### Crystals that contain oxygen: calculated volume per atom and formation energy

For 10 crystals that contain oxygen I calculated the volume per atom and formation energy with SevenNet-l3i5 in SevenNet. The results are in the table that follows.

| crystal | volume per atom (Å³) | formation energy (eV/atom) |
|---|---|---|
| Ce2LuScO6 (P3m1) | 13.999 | -3.35 |
| NaCuO2 (P4/mmm) | 11.618 | -0.77 |
| HfTi2SiO8 (P2/m) | 10.498 | -2.98 |
| HfZn2SnO6 (R3) | 11.822 | -2.08 |
| Sr2Bi2BrClO4 (Amm2) | 21.628 | -2.00 |
| K3SO2 (P3) | 23.341 | -1.05 |
| BaCaTi2O6 (Pmm2) | 12.719 | -3.08 |
| ZnRePb2O6 (Fm-3m) | 13.139 | -1.30 |
| Li4AlGa3O8 (P1) | 11.036 | -2.21 |
| SrEuTi2O6 (Fm-3m) | 12.230 | -3.14 |

Of all entries, K3SO2 shows the largest volume per atom (23.341 Å³), while HfTi2SiO8 shows the smallest volume per atom (10.498 Å³). Volume per atom and formation energy do not appear to be related in any obvious way here. NaCuO2 and HfZn2SnO6 have nearly the same volume per atom (11.618 Å³ and 11.822 Å³) but clearly different formation energies (-0.77 eV/atom and -2.08 eV/atom).